For 9 crystals of space group P2, the table gives the volume per atom, density and band gap as calculated with LDA. The calculations were run in VASP.

\begin{tabular}{lrrr}
\hline
crystal & volume per atom (Å³) & density (g/cm³) & band gap (eV) \\
\hline
NaInW2O8 & 11.807 & 7.42 & 3.035 \\
SiGeSnO6 & 16.929 & 3.44 & 2.946 \\
NbVIn2O8 & 11.238 & 6.17 & 2.115 \\
WSiGeO6 & 15.532 & 4.52 & 0.431 \\
TeSe & 27.330 & 6.28 & 0.000 \\
Hf2Ti2CN & 13.891 & 9.54 & 0.000 \\
GaSiGeO6 & 16.052 & 3.06 & 0.000 \\
SiGe2Pb & 20.522 & 7.70 & 0.000 \\
SiGe2Sn & 19.304 & 6.28 & 0.000 \\
\hline
\end{tabular}

There is no clear connection here between the band gap and the density. The 5 crystals that contain oxygen have a mean density of 4.92 g/cm³, against 7.45 g/cm³ for the rest. At 9.54 g/cm³, the density of Hf2Ti2CN is the highest in this set, while GaSiGeO6 has the lowest density, 3.06 g/cm³. With LDA, the calculated volumes are usually a little smaller than the measured values, so the densities come out slightly high.